The data set contains 19 crystals of space group P2/m that contain nitrogen. For each, the lattice parameter a, density and lattice parameter b were calculated with PBEsol, using Quantum ESPRESSO.

| crystal | a (Å) | density (g/cm³) | b (Å) |
|---|---|---|---|
| TiCrN2 | 4.978 | 5.98 | 2.96 |
| HfTi7N8 | 5.204 | 6.78 | 3.00 |
| YSc2Al3N6 | 5.478 | 4.41 | 3.08 |
| TaNb7N8 | 5.382 | 9.32 | 3.09 |
| Nb6CN5 | 5.381 | 8.35 | 3.10 |
| ZrHfTi2N4 | 5.334 | 8.35 | 3.10 |
| ZrNb7N8 | 5.397 | 8.32 | 3.10 |
| Ta6CN5 | 5.365 | 15.31 | 3.11 |
| Hf3Mo3CN5 | 5.386 | 11.64 | 3.12 |
| Zr2TiN3 | 5.454 | 6.82 | 3.15 |
| Hf5TaN6 | 5.486 | 14.29 | 3.16 |
| ZrHf2MoN4 | 5.444 | 11.22 | 3.17 |
| ZrHf5N6 | 5.520 | 12.91 | 3.18 |
| Sc2GaInN4 | 5.373 | 6.18 | 3.19 |
| Zr3Hf5N8 | 5.539 | 11.51 | 3.19 |
| YScGaInN4 | 5.640 | 6.46 | 3.20 |
| Y4Sc3InN8 | 5.726 | 5.78 | 3.32 |
| Y3Sc2InN6 | 5.745 | 5.91 | 3.33 |
| La4N3F3 | 6.032 | 6.38 | 3.96 |

Within the table, the density is highest for Ta6CN5, at 15.31 g/cm³, and lowest for YSc2Al3N6, at 4.41 g/cm³. The values of the density and of the lattice parameter a appear unrelated across these crystals. The 3 crystals that contain tantalum have a mean density of 12.97 g/cm³, compared with 7.94 g/cm³ for the others.